We calculated the distance to the site's neighbours, change in volume per atom and substitution energy of 18 mercury-doped crystals that contain indium with PET-MAD-S 1.6, using UPET 0.3.1, and collect the results in the table below.

```
crystal      crystal structure                                                             defect  mean distance to neighbours (Å)  change in volume (%)  substitution energy (eV)
In                      I4/mmm                                         Hg-doped, cell of 32 atoms                            3.334                 −0.21                       0.1
GaInTe2                   R-3m                                         Hg-doped, cell of 28 atoms                            3.073                  0.95                       0.1
In2Ag3Sn                P4/mmm                                         Hg-doped, cell of 24 atoms                            3.066                 −0.25                       0.2
ScGaInSb3                 I4mm                                         Hg-doped, cell of 30 atoms                            2.953                 −0.34                       0.7
Sr2InPd2                  C2/c                                         Hg-doped, cell of 30 atoms                            2.853                 −0.43                       0.2
AlGa2In2Sb5                 Cm                                         Hg-doped, cell of 30 atoms                            2.785                 −0.37                       0.8
Ga4InSb5                   R3m                                         Hg-doped, cell of 30 atoms                            2.771                  0.86                       0.8
AlGaIn2Sb4                P3m1                                         Hg-doped, cell of 32 atoms                            2.765                 −0.37                       0.8
GaInSb2                    R3m                                         Hg-doped, cell of 28 atoms                            2.764                 −0.50                       0.8
InAgSe2                  I-42d                                         Hg-doped, cell of 40 atoms                            2.661                 −0.02                       1.6
GaIn2SbAs2                P3m1                                         Hg-doped, cell of 24 atoms                            2.654                 −0.53                       1.0
AlIn2As3                 I-4m2                                         Hg-doped, cell of 30 atoms                            2.642                  1.13                       1.6
In5As3P2                  Imm2                                         Hg-doped, cell of 30 atoms                            2.598                 −0.28                       1.3
AlGa2InAs4                  Pm                                         Hg-doped, cell of 32 atoms                            2.597                  1.05                       1.4
AlGa2In2As5                R3m                                         Hg-doped, cell of 30 atoms                            2.588                 −0.27                       1.3
InAgS2                    Fdd2  Hg-doped, −1% biaxial strain in the (110) plane, cell of 32 atoms                            2.581                  0.46                       0.6
In6SbP5                     Pm                                         Hg-doped, cell of 24 atoms                            2.554                 −0.47                       1.2
ScAl2InN4                  R3m                                         Hg-doped, cell of 32 atoms                            2.362                  0.70                       3.5
```

For the 6 crystals that contain aluminium, we obtain a mean substitution energy of 1.6 eV, while the rest average 0.7 eV. A larger distance to the site's neighbours is, for most of the crystals, accompanied by a lower substitution energy. For Hg-doped InAgSe2 and Hg-doped InAgS2 the trend is reversed: Hg-doped InAgSe2 has the larger distance to the site's neighbours of the two (2.661 Å against 2.581 Å), while its substitution energy is higher (1.6 eV against 0.6 eV).

The defects are neutral, and their energies refer to atoms exchanged with the pure elements.